# Survey of crystals of space group R-3m with respect to density and mean nearest-neighbour distance

Calculations with MACE-MPA-0 in MACE were carried out for 10 crystals of space group R-3m. The table gives the resulting density and mean nearest-neighbour distance. Unlike the other columns, the mean atomic mass is derived from the formula alone and was not calculated.

| crystal | mean atomic mass (u) | density (g/cm³) | mean nearest-neighbour distance (Å) |
|---|---|---|---|
| CaMg | 32 | 1.63 | 3.50 |
| PdRuSi4 | 53 | 5.59 | 2.46 |
| MgAl | 26 | 2.18 | 2.97 |
| NaSbS2 | 52 | 3.69 | 2.83 |
| TaNbSi2 | 83 | 8.32 | 2.54 |
| ZrHfC2 | 73 | 9.45 | 2.34 |
| CrAgO2 | 48 | 6.28 | 2.06 |
| CaSi2 | 32 | 2.42 | 2.63 |
| LiFe6Ge4 | 58 | 7.35 | 2.47 |
| GeSb2Te4 | 118 | 6.44 | 3.00 |

Of the crystals in the table, ZrHfC2 has the highest density at 9.45 g/cm³, and CaMg the lowest at 1.63 g/cm³. As a rule, the crystals whose density is higher are also those whose mean atomic mass is higher. The tendency is not without exceptions. The tendency does not hold for ZrHfC2 and GeSb2Te4: with 9.45 g/cm³ the density of ZrHfC2 is higher than the 6.44 g/cm³ of GeSb2Te4, while the mean atomic mass of ZrHfC2, 73 u, is lower than that of GeSb2Te4, 118 u. The atoms of GeSb2Te4 occupy more room than those of ZrHfC2 (30.4 Å³ against 12.9 Å³ per atom). This accounts for the lower density of GeSb2Te4, even though its atoms are heavier.